Band gap, effective electron mass and effective hole mass of crystals that contain lanthanum

The following table gives the band gap, effective electron mass and effective hole mass for 9 crystals that contain lanthanum. Every entry is the result of an LDA calculation performed with Quantum ESPRESSO. The crystal structures used here had previously been relaxed with PBEsol. I should add that these calculations say nothing about whether each of these crystals can actually be made. Some are known only from calculations.

```
crystal    structure  band gap (eV)  electron mass (mₑ)  hole mass (mₑ)
LaCuSeO       P4/nmm           1.45               0.542            0.53
RbLaSe2         R-3m           2.10               0.587            0.58
KLaSe2          R-3m           2.11               0.593            0.59
La2I3Br3         P-6           2.58               1.630            0.67
LaYAl2O6       I-42m           3.60               0.627            1.08
NaLaSe2         R-3m           2.01               0.552            1.12
Ba2LaNbO6       C2/m           3.09               0.768            1.51
LaScAl2O6      P-3m1           3.55               0.417            1.65
La2ZrPbO6     P2_1/c           1.05               0.705            1.68
```

The largest band gap in the table belongs to LaYAl2O6 and the smallest to La2ZrPbO6. Between effective hole mass and band gap the table shows no evident connection. If I take only the 4 crystals that contain selenium, the mean band gap comes to 1.92 eV. The remaining crystals give a mean of 2.77 eV. I find LaScAl2O6 and La2ZrPbO6 almost equal in effective hole mass (1.65 mₑ and 1.68 mₑ), yet far apart in band gap (3.55 eV and 1.05 eV). Stepping down the group in NaLaSe2 2.01 eV, KLaSe2 2.11 eV, RbLaSe2 2.10 eV does not change the band gap in a uniform direction.